## The substitution energy and maximum gap near the Fermi level of point defects in crystals that contain oxygen

Here we turn to 12 point defects in crystals that contain oxygen. Their substitution energy and maximum gap near the Fermi level, as calculated with r2SCAN in GPAW 26.7.0, are listed in the table that follows.

| crystal | crystal structure | defect | substitution energy (eV) | max. gap near the Fermi level (eV) |
|---|---|---|---|---|
| HfSn3O8 | Pmmm | Zr-doped, cell of 24 atoms | -5.2 | 2.576 |
| MgZn2CdO4 | Amm2 | Sn-doped, cell of 32 atoms | 0.0 | 1.474 |
| K2ZrO3 | Pnma | Ca-doped, cell of 24 atoms | 0.0 | 3.546 |
| NaNO3 | R-3c | Mg-doped, cell of 40 atoms | 0.1 | 3.523 |
| LuYTa2O8 | C2 | Nb-doped, cell of 24 atoms | 0.4 | 4.182 |
| CdSb2O6 | P-31m | Sn-doped, cell of 27 atoms | 1.8 | 2.277 |
| SiGeSn2O8 | Cmmm | Sb-doped, cell of 48 atoms | 2.0 | 1.796 |
| ZrO2 | P4_2/nmc | Ta-doped, cell of 24 atoms | 3.5 | 3.966 |
| SrCaO2 | R-3m | N-doped, cell of 28 atoms | 5.6 | 1.861 |
| BPO4 | I-4 | Cd-doped, cell of 30 atoms | 6.1 | 5.828 |
| BaTiB2O6 | R-3 | Sb-doped, cell of 40 atoms | 7.0 | 2.444 |
| SrTiO3 | cubic perovskite | Pt-doped, cell of 40 atoms | 8.5 | 2.193 |

Comparing the substitution energy with the maximum gap near the Fermi level, we find no clear pattern connecting the two for these crystals. The substitution energy is highest for Pt-doped SrTiO3, where it reaches 8.5 eV, and lowest for Zr-doped HfSn3O8, where it comes to -5.2 eV. The energies listed are those of neutral defects, where atoms are exchanged with the pure elements.